Calculated volume per atom and band gap of crystals that contain selenium

The following values of volume per atom and band gap were computed for 13 crystals that contain selenium. All calculations were performed with r2SCAN+D3(BJ)+SOC in the unnamed code.

```
crystal      structure  volume per atom (Å³)  band gap (eV)
CdCu2SnSe4       I-42m                24.120            0.0
MgZn3Te2Se2       P3m1                26.216            0.7
Nb5W3Se8S8          P1                20.334            0.0
Al4TeSeS2         P3m1                24.729            0.5
Zn2TeSe          I-42d                25.086            1.6
MgZnTeSe            Cc                27.157            2.3
PdSe2        CdI2 type                19.812            0.0
Mg4Se3S            R3m                24.944            3.3
Hf2SeS3             Cm                23.106            1.1
Ga4TeSeS2         P3m1                24.367            0.5
AlTlCu2SeS3         P1                20.609            0.4
PdTeSe           P-3m1                22.184            0.0
Zn3CdTe2Se2       P3m1                26.645            0.2
```

Averaged over the 3 crystals that contain magnesium, the band gap comes to 2.1 eV, against 0.4 eV for the crystals that do not. A tendency can be seen in the table: where the band gap is larger, the volume per atom is usually larger too.

If Hf2SeS3 is compared with Zn3CdTe2Se2, the tendency is seen to be reversed. The band gap of Hf2SeS3 (1.1 eV) is larger than that of Zn3CdTe2Se2 (0.2 eV), whereas its volume per atom (23.106 Å³) is smaller than that of Zn3CdTe2Se2 (26.645 Å³). Another case of this kind is found when AlTlCu2SeS3 is compared with CdCu2SnSe4. The larger band gap belongs to AlTlCu2SeS3 (0.4 eV versus 0.0 eV), but a volume per atom of 20.609 Å³ is obtained for it, which is smaller than the 24.120 Å³ of CdCu2SnSe4.